Computed volume per atom and density for crystals of space group Fm-3m

The values in the table below are the volume per atom and density of 13 crystals of space group Fm-3m, calculated with PW91 using VASP. The mean atomic mass follows from the formula of each crystal and is not one of the calculated results.

| crystal | volume per atom (Å³) | density (g/cm³) | mean atomic mass (u) |
|---|---|---|---|
| BaCaRu2O6 | 12.563 | 6.3 | 48 |
| AlCu3 | 12.588 | 7.2 | 54 |
| Ba2NbRuO6 | 13.487 | 7.0 | 56 |
| Ba2ZrHfO6 | 14.993 | 7.1 | 64 |
| Ti3Sn | 17.981 | 6.1 | 66 |
| YAg2AuCl6 | 29.164 | 4.1 | 71 |
| AlRu3 | 14.086 | 9.7 | 83 |
| AlAg3 | 17.235 | 8.4 | 88 |
| TaTlPb2O6 | 14.837 | 10.0 | 90 |
| Zr3Sn | 22.256 | 7.3 | 98 |
| YCd3 | 23.224 | 7.6 | 107 |
| YSn3 | 28.037 | 6.6 | 111 |
| Hf3Sn | 21.655 | 12.5 | 164 |

YAg2AuCl6 comes out with the largest volume per atom in the table (29.164 Å³), and BaCaRu2O6 with the smallest volume per atom (12.563 Å³). The mean atomic mass and the volume per atom broadly go together here, so that a higher mean atomic mass usually comes with a larger volume per atom. Not every pair fits, though. Hf3Sn has a mean atomic mass of 164 u and YAg2AuCl6 one of 71 u, so Hf3Sn is the one with the higher mean atomic mass, and still its volume per atom of 21.655 Å³ is smaller than the 29.164 Å³ of YAg2AuCl6. The series Ti3Sn 17.981 Å³, Zr3Sn 22.256 Å³, Hf3Sn 21.655 Å³, in which a single element is replaced by the next one down its group, shows the volume per atom going up at some steps and down at others. If you separate out the 3 crystals that contain yttrium, their mean volume per atom is 26.808 Å³, against 16.168 Å³ for the remaining ones.